## Results for crystals that contain oxygen: net spin moments per atom

We start with 8 crystals that contain oxygen. Their net spin moments per atom were calculated with r2SCAN in VASP 6.6.1, and the table shows the results. Before these calculations, the structures had been relaxed with another method, PBE+U. Unlike the other columns, the mean atomic mass needs no calculation of this kind, since it is fixed by the formula.

```
crystal	structure	mean atomic mass (u)	net moment per atom (μB)
Cr2PtO4	Imma	51.9	0.9
Ba3Sr2Mn5O14	P-3m1	45.2	0.7
SrMn2P2O10	Fddd	28.0	0.4
Ba2NiSi2O7	P2_12_12	41.8	0.2
NbCrSnO6	R3	40.0	0.1
Li3VO4	Pmn2_1	17.0	0.0
CaYCo4O7	C2	36.7	0.0
Li2Ni2B2O7	P-31c	20.4	0.0
```

The mean atomic mass follows the net spin moment per atom fairly well here. In most pairs of crystals, the one with the larger net spin moment per atom also has the higher mean atomic mass. SrMn2P2O10 and NbCrSnO6 are an example that does not fit. Although the net spin moment per atom of SrMn2P2O10 is larger (0.4 μB, versus 0.1 μB for NbCrSnO6), its mean atomic mass is lower (28.0 u, versus 40.0 u).

It should be kept in mind that these calculations cannot show whether each crystal can be made. Some exist only on paper.